Calculated maximum atomic spin moment and maximum gap near the Fermi level for point defects in crystals that contain nitrogen

For 10 point defects in crystals that contain nitrogen, we calculated the maximum atomic spin moment and maximum gap near the Fermi level with HSEsol in the unnamed plane-wave code, and the results are collected below. The geometries used here come from an earlier relaxation with r2SCAN.

| crystal | crystal structure | defect | max. spin moment of an atom (μB) | max. gap near the Fermi level (eV) |
|---|---|---|---|---|
| Si5GeN8 | I-4 | 10% In | 0.10 | 3.82 |
| Si3N4 | P6_3/m | Si vacancy, cell of 41 atoms | 0.68 | 3.63 |
| Li2PNO2 | Cmc2_1 | N interstitial, cell of 49 atoms | 0.21 | 3.59 |
| Th2BrN2Cl | P2_1/m | Te-doped, cell of 24 atoms | 0.46 | 2.62 |
| BeSiN2 | Pna2_1 | Bi-doped, cell of 64 atoms | 0.20 | 2.61 |
| SiGeSnN4 | P2_1/m | 25% B | 0.40 | 1.92 |
| Sc2GaIn2N5 | Cm | N interstitial, cell of 31 atoms | 0.20 | 1.59 |
| Y2ScInN4 | Cm | 25% Ba | 0.43 | 1.18 |
| AlGa7N8 | Cm | Si-doped, cell of 48 atoms | 0.17 | 1.17 |
| YScInN3 | I4mm | Si-doped, cell of 30 atoms | 0.29 | 0.56 |

The maximum atomic spin moment ranges from 0.10 μB for Si5GeN8 with 10% In up to 0.68 μB for the Si vacancy in Si3N4. Across these crystals, the maximum gap near the Fermi level and the maximum atomic spin moment do not appear to be related in any obvious way. The Si vacancy in Si3N4 and the N interstitial in Li2PNO2 have almost the same maximum gap near the Fermi level (3.63 eV and 3.59 eV), but their maximum atomic spin moment differs clearly: 0.68 μB against 0.21 μB.